### Results for films that contain iron: mean nearest-neighbour distance and surface energy

The table lists mean nearest-neighbour distance and surface energy for 13 films that contain iron, calculated with PET-OMat-S in UPET 0.3.1.

| crystal | crystal structure | film | mean nearest-neighbour distance (Å) | surface energy (J/m²) |
|---|---|---|---|---|
| FeGe(10-10) | P6/mmm | 14.3 Å | 2.44 | 1.5 |
| AlFeF5(100) | Immm | 3.6 Å | 1.81 | 0.5 |
| CaFe2AsP(100) | I4mm | 5.8 Å | 2.38 | 1.4 |
| BaFe2S3(110) | Cmcm | 20.3 Å | 2.37 | 0.2 |
| FeCo2(11-20) | P-3m1 | 3.7 Å | 2.35 | 2.4 |
| FeP2(010) | Pnnm | 8.4 Å | 2.21 | 1.7 |
| Fe3Pd2Pt(110) | P4/mmm | 7.7 Å | 2.62 | 2.0 |
| TiFe2Si(110) | Heusler | 8.0 Å | 2.42 | 2.6 |
| Zr2Fe(101) | I4/mcm | 10.4 Å | 2.57 | 1.6 |
| FeCo8(100) | I4/mmm | 11.1 Å | 2.42 | 2.5 |
| FeP(100) | Pnma | 10.2 Å | 2.24 | 2.3 |
| BaFe2As2(101) | I4/mmm | 7.6 Å | 2.52 | 0.7 |
| FeAs2(010) | Pnnm | 18.0 Å | 2.35 | 1.1 |

Knowing the surface energy of a crystal in this table tells little about its mean nearest-neighbour distance. TiFe2Si(110) tops the table in surface energy with 2.6 J/m², while BaFe2S3(110) comes last with 0.2 J/m².